# Table of mean nearest-neighbour distance and surface energy for films that contain tantalum

The table lists the mean nearest-neighbour distance and surface energy of 10 films that contain tantalum, as calculated with MACE-MPA-0 in MACE.

| crystal | crystal structure | film | mean nearest-neighbour distance (Å) | surface energy (J/m²) |
|---|---|---|---|---|
| TiTa(110) | CsCl type | 11.6 Å | 2.7638 | 1.774 |
| TiTaNbC3(110) | I4mm | 6.7 Å | 2.1510 | 1.958 |
| Ta2C(10-10) | CdI2 type | 13.4 Å | 2.1613 | 3.203 |
| TaO2(110) | I4_1/amd | 4.3 Å | 1.9432 | 1.748 |
| LiTaO3(0001) | R-3 | 4.8 Å | 1.9503 | 0.289 |
| TaSi3Ge2C2(11-20) | P3m1 | 8.4 Å | 2.0283 | 0.889 |
| HfTa2O6(11-20) | P-3m1 | 3.6 Å | 1.9631 | 0.815 |
| Ta2NbCN2(010) | Amm2 | 9.2 Å | 2.0726 | 2.505 |
| Ta8Au(110) | I4/mmm | 13.6 Å | 2.8348 | 2.639 |
| TaNbAl2Fe4(11-20) | R-3m | 6.3 Å | 2.5066 | 2.180 |

As a general tendency, the mean nearest-neighbour distance is larger where the surface energy is higher. An exception is found in Ta2NbCN2(010) and TiTa(110): although the surface energy of Ta2NbCN2(010) is higher (2.505 J/m² against 1.774 J/m²), its mean nearest-neighbour distance is smaller than that of TiTa(110) (2.0726 Å against 2.7638 Å). The surface energy ranges from 0.289 J/m² for LiTaO3(0001) to 3.203 J/m² for Ta2C(10-10).